The following table covers 7 crystals of space group P4/mmm that contain oxygen and gives their densities of states near the Fermi level as calculated with PBE in SIESTA. A prior PBEsol relaxation fixes the structures used here. The mean atomic mass does not come from the calculations. It follows directly from the formula.

\begin{tabular}{lrr}
\hline
crystal & mean atomic mass (u) & DOS within 0.2 eV of the Fermi level (states/eV per atom) \\
\hline
HfCdSeO2 & 80 & 0.219 \\
ZrCdSeO2 & 63 & 0.217 \\
LaTaGe2O6 & 56 & 0.285 \\
TiCdSeO2 & 54 & 0.142 \\
Ni2SeO & 53 & 0.813 \\
Sr2MnFeO6 & 38 & 0.208 \\
ScV2AgO6 & 35 & 0.336 \\
\hline
\end{tabular}

At 0.813 states/eV per atom, the density of states near the Fermi level of Ni2SeO is the highest in the set. TiCdSeO2 has the lowest, 0.142 states/eV per atom. The table shows no clear relation between the density of states near the Fermi level and the mean atomic mass.

Moving one element down its group, the density of states near the Fermi level rises at each step: TiCdSeO2 0.142 states/eV per atom, ZrCdSeO2 0.217 states/eV per atom, HfCdSeO2 0.219 states/eV per atom. The mean density of states near the Fermi level is 0.193 states/eV per atom over the 3 crystals that contain cadmium and 0.410 states/eV per atom over the others.